Maximum zone-centre phonon frequency without LO shift, volume per atom and minimum optical phonon frequency across crystals of space group I-42m

We calculated the maximum zone-centre phonon frequency without LO shift, volume per atom and minimum optical phonon frequency of 13 crystals of space group I-42m with MACE-MPA-0, using MACE 0.3.16, and collect the values below. Unlike the other columns, the mean atomic mass comes from the formula and not from the calculations.

| crystal | max. phonon at Γ, no LO shift (cm⁻¹) | volume per atom (Å³) | min. optical phonon at Γ (cm⁻¹) | mean atomic mass (u) |
|---|---|---|---|---|
| BaCaTi2O6 | 760.00 | 12.388 | -148 | 36.9 |
| LaSc2FeO6 | 775.76 | 12.442 | -238 | 38.1 |
| BaCaZr2O6 | 744.76 | 14.470 | -111 | 45.6 |
| Zn3CdO4 | 484.43 | 13.420 | 100 | 46.6 |
| Al2SnPbO6 | 682.63 | 10.933 | -240 | 47.6 |
| LiHf2SbO6 | 801.73 | 13.114 | -237 | 58.2 |
| SrRu2PbO6 | 557.02 | 12.703 | -87 | 59.3 |
| BaZr2PbO6 | 742.74 | 15.004 | -68 | 62.3 |
| BaCaHf2O6 | 771.08 | 13.996 | -103 | 63.0 |
| BaRu2PbO6 | 538.60 | 13.137 | -59 | 64.3 |
| SrCaPb2S6 | 499.44 | 28.129 | -136 | 73.4 |
| Cu2ZnSnSe4 | 210.69 | 23.922 | 57 | 78.4 |
| Mn2GaAgTe4 | 179.28 | 32.162 | 41 | 99.7 |

Of all entries, Zn3CdO4 has the highest minimum optical phonon frequency, 100 cm⁻¹, and Al2SnPbO6 the lowest, -240 cm⁻¹. The table shows a tendency for the minimum optical phonon frequency to drop as the maximum zone-centre phonon frequency without LO shift rises. An exception appears between BaZr2PbO6 (maximum zone-centre phonon frequency without LO shift 742.74 cm⁻¹, minimum optical phonon frequency -68 cm⁻¹) and SrCaPb2S6 (maximum zone-centre phonon frequency without LO shift 499.44 cm⁻¹, minimum optical phonon frequency -136 cm⁻¹). The maximum zone-centre phonon frequency without LO shift is higher for BaZr2PbO6, but its minimum optical phonon frequency is higher. Going down the group in the series BaCaTi2O6 -148 cm⁻¹, BaCaZr2O6 -111 cm⁻¹, BaCaHf2O6 -103 cm⁻¹, the minimum optical phonon frequency increases at every step. Crystals that contain oxygen (10 in the table) reach a mean minimum optical phonon frequency of -119 cm⁻¹, compared with -13 cm⁻¹ for the rest. Negative entries in the phonon table stand for imaginary frequencies. Where they appear, the structure is not stable in this form.